# Numerical experiment: degree of spin polarisation near the Fermi level and maximum atomic spin moment of crystals that contain strontium

The following table gives the degree of spin polarisation near the Fermi level and maximum atomic spin moment of 8 crystals that contain strontium. The values are results of PW91 calculations carried out in GPAW. The structures used here come from an earlier relaxation carried out with PBEsol. The mean atomic mass is fixed by the composition and is not an outcome of the calculations.

| crystal | structure | degree of spin polarisation (%) | max. spin moment of an atom (μB) | mean atomic mass (u) |
|---|---|---|---|---|
| SrCaTaFeO6 | F-43m | 6.1 | 3.8 | 46.0 |
| Sr2Fe2S2OF2 | I4/mmm | 15.3 | 2.9 | 45.0 |
| Sr2MnS4 | I4/mmm | 35.5 | 2.9 | 51.2 |
| Sr2VFeO6 | P4/mmm | 33.0 | 2.6 | 37.8 |
| SrZrFe2O6 | R32 | 75.1 | 2.6 | 38.7 |
| BaSrRu2O6 | Imm2 | 23.2 | 1.2 | 52.3 |
| SrCaNbFeO6 | F-43m | 100.0 | 0.9 | 37.2 |
| SrCaHfIrO6 | I-4 | 55.5 | 0.5 | 59.4 |

SrCaNbFeO6 shows the highest degree of spin polarisation near the Fermi level in the table (100.0 %), SrCaTaFeO6 the lowest (6.1 %). The degree of spin polarisation near the Fermi level and the maximum atomic spin moment broadly run against each other: crystals whose degree of spin polarisation near the Fermi level is higher mostly have a smaller maximum atomic spin moment. A departure from this is found for Sr2MnS4 and BaSrRu2O6. Although the degree of spin polarisation near the Fermi level of Sr2MnS4 is higher (35.5 % versus 23.2 %), its maximum atomic spin moment is larger (2.9 μB versus 1.2 μB). The calculations cannot tell whether each of these crystals can be made, and a number of them are purely hypothetical.